The minimum direct gaps of crystals that contain magnesium

In this example, GPAW 26.7.0 and LDA were used to calculate the minimum direct gaps for 15 crystals that contain magnesium, and the results are collected in the table below. For the geometry, the structures were taken as relaxed earlier with r2SCAN. The mean atomic mass in the table is not a calculated result. It follows directly from the chemical formula.

```
crystal	minimum direct gap (eV)	mean atomic mass (u)
MgF2 (rutile)	6.73	20.77
Mg2SiH2O5 (Imm2)	4.50	15.87
Ca3MgC4N8 (R-3m)	3.70	19.04
MgHfAl2O6 (P4/mmm)	2.92	35.28
MgGe2O5 (P-1)	2.64	31.20
Mg3CdSeS3 (Amm2)	1.72	45.06
MgAg2C2O6 (R-3)	1.51	32.73
Mg2Zn3O5 (Imm2)	1.41	32.47
MgPbS2 (Pmmn)	1.37	73.91
Mg2Sb3AsO12 (Cmm2)	1.11	37.82
NaMgSb (P4/nmm)	1.07	56.35
MgGa2Se4 (I-42m)	1.05	68.52
MgSnTeSe (Ima2)	0.32	87.40
MgTiS3 (P1)	0.25	33.67
MgZn3Cd4O8 (Pm)	0.22	49.88
```

A quick scan shows that the minimum direct gap ranges from 0.22 eV for MgZn3Cd4O8 up to 6.73 eV for MgF2. As a general pattern, the minimum direct gap tends to be smaller where the mean atomic mass is higher. Some crystals may not follow it. Exceptions do occur, such as MgPbS2 compared with MgTiS3. With 73.91 u against 33.67 u, MgPbS2 has the higher mean atomic mass, but its minimum direct gap (1.37 eV) is larger than that of MgTiS3 (0.25 eV). Another counterexample comes from MgHfAl2O6 and Mg2Zn3O5. If you look at the mean atomic mass, MgHfAl2O6 has the higher value (35.28 u against 32.47 u). Now look at the minimum direct gap. Here MgHfAl2O6 has 2.92 eV and Mg2Zn3O5 has 1.41 eV, so the minimum direct gap of MgHfAl2O6 is larger than that of Mg2Zn3O5. One caution: a calculation like this cannot show that all of these crystals can be made, and some of them exist only on paper.